Here are 15 films with (11-20) faces. The ionisation energy, electron affinity and minimum direct gap in each row come from LDA calculations run in GPAW. Before these calculations, the structures had been relaxed with PBEsol.

| crystal | crystal structure | film | ionisation energy (eV) | electron affinity (eV) | minimum direct gap (eV) |
|---|---|---|---|---|---|
| Ga4SbAsN2(11-20) | – | 7 Å, Sb at the surface | 4.923 | 4.4 | 0.53 |
| Ga3AsP2(11-20) | P3m1 | 5.8 Å | 5.463 | 5.2 | 0.54 |
| Hg3Te2Se(11-20) | P3m1 | 9.1 Å | 5.229 | 4.7 | 0.56 |
| Ga2SbAs(11-20) | – | 8 Å, As at the surface | 4.937 | 4.2 | 0.88 |
| Ga4Sb2AsP(11-20) | – | 8 Å, P at the surface | 5.021 | 4.2 | 0.89 |
| Al3Ga5In2N10(11-20) | – | 8 Å, In at the surface | 5.837 | 4.4 | 1.41 |
| In2SbAs(11-20) | R3m | 4.4 Å | 5.136 | 3.9 | 1.45 |
| LiInO2(11-20) | R-3m | 9.5 Å | 5.810 | 4.3 | 1.60 |
| ZnCdSe2(11-20) | P3m1 | 6.2 Å | 6.077 | 4.2 | 1.88 |
| Al2GaAs2P(11-20) | P3m1 | 4.0 Å | 5.809 | 4.0 | 1.96 |
| Zn3SeS2(11-20) | P3m1 | 5.8 Å | 6.087 | 3.9 | 2.16 |
| MgCdS2(11-20) | P3m1 | 6.1 Å | 6.490 | 4.0 | 2.47 |
| Cd2PI(11-20) | R3m | 4.3 Å | 5.806 | 3.6 | 2.50 |
| LiNbO3(11-20) | R3c | 10.3 Å | 7.276 | 4.2 | 3.08 |
| MgBeO2(11-20) | P3m1 | 7.5 Å | 5.640 | 2.3 | 3.41 |

The minimum direct gap ranges from 0.53 eV for Ga4SbAsN2(11-20) up to 3.41 eV for MgBeO2(11-20). Crystals with a larger minimum direct gap mostly have a smaller electron affinity. In2SbAs(11-20) and LiNbO3(11-20) are one counterexample. The minimum direct gap of LiNbO3(11-20) (3.08 eV) is larger than that of In2SbAs(11-20) (1.45 eV), but the electron affinity of LiNbO3(11-20) (4.2 eV) is larger than that of In2SbAs(11-20) (3.9 eV). LiInO2(11-20) against Ga2SbAs(11-20) is another exception. LiInO2(11-20) has the larger minimum direct gap, 1.60 eV against 0.88 eV, yet its electron affinity is larger: 4.3 eV against 4.2 eV. Averaged over the 3 crystals that contain oxygen, the minimum direct gap is 2.70 eV. Over the remaining ones it is 1.44 eV.